### Electron affinity, minimum direct gap and ionisation energy of films that contain nitrogen

VASP 6.6.1 was used with r2SCAN+rVV10 for all entries. The table holds electron affinity, minimum direct gap and ionisation energy. It covers 17 films that contain nitrogen. The geometries were not relaxed in this step. They had been relaxed with PBEsol before.

```
crystal	crystal structure	film	electron affinity (eV)	minimum direct gap (eV)	ionisation energy (eV)
GaN(10-10)	wurtzite	5.5 Å	3.7	2.243	5.98
GaAlN2(11-20)	R3m	9.4 Å	3.5	2.581	5.95
AlN(10-10)	wurtzite	13.5 Å	2.7	3.303	5.90
TaSeN(001)	P2_1/c	11.2 Å	5.5	0.452	5.84
In4N3Cl3(010)	Cm	7.6 Å	5.2	0.450	5.66
MgSnN2(11-20)	R3m	3.4 Å	4.1	1.608	5.59
Na2LiN3O6(010)	Imm2	10.3 Å	2.7	2.886	5.48
AlGaInN3(010)	Cm	14.7 Å	3.8	1.597	5.43
AlBN2(11-20)	P3m1	8.6 Å	2.3	3.095	5.34
InN(10-10)	wurtzite	9.2 Å	4.8	0.461	5.27
Al2B3SbN6(11-20)	–	9 Å, Sb at the surface	1.8	3.600	5.18
Ga2AsN(11-20)	P3m1	7.1 Å	4.3	0.830	5.17
Ga4SbAsN2(11-20)	–	7 Å, Sb at the surface	4.1	0.763	4.90
ScAlN2(11-20)	P3m1	10.0 Å	1.9	2.618	4.47
Sc4InN5(001)	I4/m	6.8 Å	2.5	1.577	4.11
LiMgN(101)	P4_2/mmc	11.5 Å	1.8	1.555	3.36
Al3In2N5(001)	–	10 Å, In at the surface	1.6	1.600	1.99
```

- Al2B3SbN6(11-20) has the largest minimum direct gap in the table, at 3.600 eV. In4N3Cl3(010) has the smallest, at 0.450 eV.
- A larger electron affinity mostly goes with a smaller minimum direct gap. The link is not strict.
- An exception is AlN(10-10) compared with Al3In2N5(001). Its electron affinity is larger: 2.7 eV versus 1.6 eV. Its minimum direct gap is larger: 3.303 eV versus 1.600 eV.
- 7 of the crystals contain aluminium. Their mean minimum direct gap is 2.628 eV. For the others it is 1.282 eV.